Data: longitudinal speed of sound, minimum optical phonon frequency, elastic constant C13 and volume per atom of 9 crystals that contain mercury, each value calculated in UPET with PET-OMat-S.

| crystal | structure | longitudinal speed of sound (km/s) | min. optical phonon at Γ (cm⁻¹) | C13 (GPa) | volume per atom (Å³) |
|---|---|---|---|---|---|
| MgZn2Hg2Te5 | I-4m2 | 3.1 | 21 | 30.07 | 33.393 |
| Zn2Hg6Te6SeS | R3m | 2.8 | 12 | 22.26 | 32.862 |
| CuHgSeS | P3m1 | 3.3 | 22 | 43.98 | 23.576 |
| Zn4HgTe5 | I-4 | 3.4 | 39 | 32.95 | 30.858 |
| Hg5Te2S3 | R3m | 2.8 | 15 | 27.41 | 30.868 |
| HgCdTe2 | R3m | 2.8 | 24 | 20.16 | 36.699 |
| Cd3Hg2SeS4 | R3m | 3.5 | 23 | 33.01 | 27.210 |
| Zn2HgTe2S | P3m1 | 3.3 | 23 | 28.00 | 28.628 |
| MgHgS2 | P-4m2 | 4.0 | 54 | 45.60 | 24.913 |

The volume per atom ranges from 23.576 Å³ for CuHgSeS to 36.699 Å³ for HgCdTe2. The volume per atom tends to fall as the elastic constant C13 rises. An exception: MgZn2Hg2Te5, with a higher elastic constant C13 than Hg5Te2S3 (30.07 GPa against 27.41 GPa), has a volume per atom of 33.393 Å³, which is larger than the 30.868 Å³ of Hg5Te2S3. For the 6 crystals that contain tellurium, the volume per atom averages 32.218 Å³, compared with 25.233 Å³ for all others.